Point defects in crystals that contain silicon compared by distance to the site's neighbours and change in volume per atom

The table below gathers 8 point defects in crystals that contain silicon and gives their distance to the site's neighbours and change in volume per atom, all calculated with SevenNet-0 in SevenNet 0.13.0.

| crystal | crystal structure | defect | mean distance to neighbours (Å) | change in volume (%) |
|---|---|---|---|---|
| Co2Si | Pnma | Fe-doped, cell of 24 atoms | 2.5265 | 0.392 |
| NiSi2 | fluorite | Mg-doped, cell of 48 atoms | 2.6082 | 2.399 |
| Ta2W2Si5Ge3 | Pm | 10% Al | 2.7346 | 0.640 |
| Si2N2O | Cmc2_1 | As-doped, cell of 30 atoms | 2.2442 | 2.917 |
| CoSi | P2_13 | 25% Al | 2.5688 | 2.302 |
| Si5Ge4C | R3m | Al-doped, cell of 30 atoms | 2.4465 | 0.747 |
| Hf3Si2 | P4/mbm | 2.78% Nb | 2.7462 | -0.321 |
| TiNbSi2 | Immm | 6.25% As, +0.5% biaxial strain in the (001) plane | 2.8974 | -1.540 |

Of all the crystals listed, As-doped Si2N2O has the largest change in volume per atom, namely 2.917 %, and TiNbSi2 with 6.25% As the smallest, namely -1.540 %. There is a general trend linking the two properties. Crystals whose change in volume per atom is larger mostly have a distance to the site's neighbours that is smaller. The comparison between Mg-doped NiSi2 and Fe-doped Co2Si breaks the pattern. The change in volume per atom is 2.399 % for Mg-doped NiSi2 and 0.392 % for Fe-doped Co2Si, but the distance to the site's neighbours of Mg-doped NiSi2, 2.6082 Å, is larger than the 2.5265 Å found for Fe-doped Co2Si.